Table of volume per atom and formation energy for crystals of space group Pmmn

This table gives volume per atom and formation energy for 10 crystals of space group Pmmn. The values are not measured. They were calculated with PBE, using VASP 6.6.1.

```
crystal     volume per atom (Å³)  formation energy (eV/atom)
MgZnO2                      9.90                       -2.02
PrCo8P5                    12.24                       -0.72
Ho2HfV2Ga6                 18.35                       -0.41
Ho3V2Sn6                   23.61                       -0.34
K6NiBi5                    41.35                       -0.28
Mn2Co6As2P                 11.98                       -0.20
InAu3                      18.95                       -0.12
Hf3Cr2Sn6                  21.45                       -0.03
Cu3Sn                      14.63                        0.01
MnFeCoNi                   11.58                        0.06
```

The formation energy does not follow the volume per atom in any clear way for these crystals. The highest formation energy in the table belongs to MnFeCoNi (0.06 eV/atom), and the lowest to MgZnO2 (-2.02 eV/atom).